The table lists the electron affinity, band gap and ionisation energy of 7 films that contain yttrium, all calculated with PBEsol in SIESTA. The crystal structures had been relaxed with r2SCAN before these calculations.

| crystal | crystal structure | film | electron affinity (eV) | band gap (eV) | ionisation energy (eV) |
|---|---|---|---|---|---|
| YWN3(001) | C2/c | 11.6 Å | 3.80 | 1.59 | 5.4 |
| YOF(100) | P4/nmm | 5.7 Å | 0.56 | 3.90 | 4.5 |
| LaLuY2O6(010) | Cm | 3.6 Å | 1.44 | 2.96 | 4.4 |
| Y2HfO5(001) | Cmcm | 16.1 Å | 0.68 | 3.55 | 4.2 |
| YSc2AlInN5(010) | Imm2 | 4.6 Å | 2.63 | 1.06 | 3.7 |
| YSc5N6(010) | Cmmm | 6.8 Å | 3.40 | 0.18 | 3.6 |
| YSc4N5(100) | C2/m | 9.3 Å | 2.96 | 0.60 | 3.6 |

Crystals with a larger electron affinity mostly have a smaller band gap. Compare YWN3(001) and YSc4N5(100). Although the electron affinity of YWN3(001) is larger (3.80 eV against 2.96 eV), its band gap (1.59 eV) is larger than the 0.60 eV of YSc4N5(100).

The largest band gap in the table belongs to YOF(100) (3.90 eV), the smallest to YSc5N6(010) (0.18 eV). Of the entries, 3 contain oxygen, and their mean band gap is 3.47 eV, compared with 0.86 eV for the remaining crystals.